**Crystals that contain tin, calculated mean nearest-neighbour distance, minimum direct gap, formation energy and effective electron mass**

This entry records mean nearest-neighbour distance, minimum direct gap, formation energy and effective electron mass for 12 crystals that contain tin. None of the values are measured: each comes from an r2SCAN calculation in VASP.

| crystal | mean nearest-neighbour distance (Å) | minimum direct gap (eV) | formation energy (eV/atom) | electron mass (mₑ) |
|---|---|---|---|---|
| Si5Ge6Sn (Cm) | 2.41 | 0.5 | 0.05 | 0.3 |
| Sn2AsP (R3m) | 2.57 | 1.4 | 0.00 | 0.4 |
| ZnHgSnTe3 (Cm) | 2.74 | 1.3 | -0.23 | 0.4 |
| Cu2WSnO6 (R-3) | 1.97 | 0.8 | -1.54 | 0.9 |
| Cd4SiSnO8 (P2/m) | 2.04 | 1.3 | -1.70 | 0.2 |
| SiGeSnO6 (P2) | 1.69 | 3.6 | -2.05 | 0.5 |
| SiGeSn2O8 (Cmm2) | 1.87 | 2.3 | -2.06 | 0.3 |
| KYSn2O6 (Fm-3m) | 2.18 | 2.5 | -2.17 | 0.2 |
| SnSiO4 (Pmn2_1) | 1.86 | 2.9 | -2.26 | 0.3 |
| RbSn2P3O12 (R-3) | 1.66 | 4.6 | -2.34 | 0.5 |
| Mg2SiSnO6 (Cm) | 1.83 | 3.0 | -2.56 | 0.5 |
| Rb2SnPbF6 (P4/mmm) | 2.54 | 2.3 | -2.61 | 0.4 |

Taken across the table, the crystals with the higher formation energy mostly show the smaller minimum direct gap. SiGeSnO6 goes against this: its formation energy is higher than that of Rb2SnPbF6 (-2.05 eV/atom against -2.61 eV/atom), yet its minimum direct gap is larger (3.6 eV against 2.3 eV). For formation energy, the extremes are Si5Ge6Sn at 0.05 eV/atom and Rb2SnPbF6 at -2.61 eV/atom, the former being the highest and the latter the lowest in the set.